The table that follows gives calculated values of band gap and mean nearest-neighbour distance for 17 crystals of space group P2_1/m. All calculations were run in VASP with rev-vdW-DF2.

```json
[
  {"crystal": "Cd3SO6", "band gap (eV)": 0.21, "mean nearest-neighbour distance (Å)": 1.875},
  {"crystal": "Pb3TeO6", "band gap (eV)": 1.08, "mean nearest-neighbour distance (Å)": 2.064},
  {"crystal": "SnTeSe", "band gap (eV)": 0.00, "mean nearest-neighbour distance (Å)": 2.816},
  {"crystal": "Pb3SO6", "band gap (eV)": 2.83, "mean nearest-neighbour distance (Å)": 1.879},
  {"crystal": "Sn3S2", "band gap (eV)": 0.00, "mean nearest-neighbour distance (Å)": 2.702},
  {"crystal": "ReMoSe4", "band gap (eV)": 0.00, "mean nearest-neighbour distance (Å)": 2.526},
  {"crystal": "GeSnS2", "band gap (eV)": 0.79, "mean nearest-neighbour distance (Å)": 2.520},
  {"crystal": "Tl4O3", "band gap (eV)": 0.73, "mean nearest-neighbour distance (Å)": 2.382},
  {"crystal": "MoSe2", "band gap (eV)": 0.00, "mean nearest-neighbour distance (Å)": 2.548},
  {"crystal": "TiS3", "band gap (eV)": 0.26, "mean nearest-neighbour distance (Å)": 2.257},
  {"crystal": "Mo2SeS3", "band gap (eV)": 0.77, "mean nearest-neighbour distance (Å)": 2.429},
  {"crystal": "Si4Sb3Br3", "band gap (eV)": 0.00, "mean nearest-neighbour distance (Å)": 2.504},
  {"crystal": "SrSnO2", "band gap (eV)": 1.68, "mean nearest-neighbour distance (Å)": 2.158},
  {"crystal": "Ge3SO6", "band gap (eV)": 3.00, "mean nearest-neighbour distance (Å)": 1.724},
  {"crystal": "TiTeSe", "band gap (eV)": 0.00, "mean nearest-neighbour distance (Å)": 2.621},
  {"crystal": "Sn2PbO3", "band gap (eV)": 0.64, "mean nearest-neighbour distance (Å)": 2.198},
  {"crystal": "W2SeS3", "band gap (eV)": 0.90, "mean nearest-neighbour distance (Å)": 2.436}
]
```

A close match in mean nearest-neighbour distance does not guarantee a similar band gap. For Cd3SO6 and Pb3SO6, the mean nearest-neighbour distance is 1.875 Å and 1.879 Å, whereas the band gap is 0.21 eV and 2.83 eV. The table shows a general tendency for the band gap to decrease with increasing mean nearest-neighbour distance, even if individual crystals depart from it. The tendency is not without exceptions. Thus W2SeS3 has a larger mean nearest-neighbour distance than Cd3SO6 (2.436 Å against 1.875 Å), yet its band gap is larger: 0.90 eV compared with 0.21 eV. A further exception is provided by GeSnS2 and TiS3. Although GeSnS2 has the larger mean nearest-neighbour distance (2.520 Å against 2.257 Å), its band gap is larger than that of TiS3 (0.79 eV against 0.26 eV).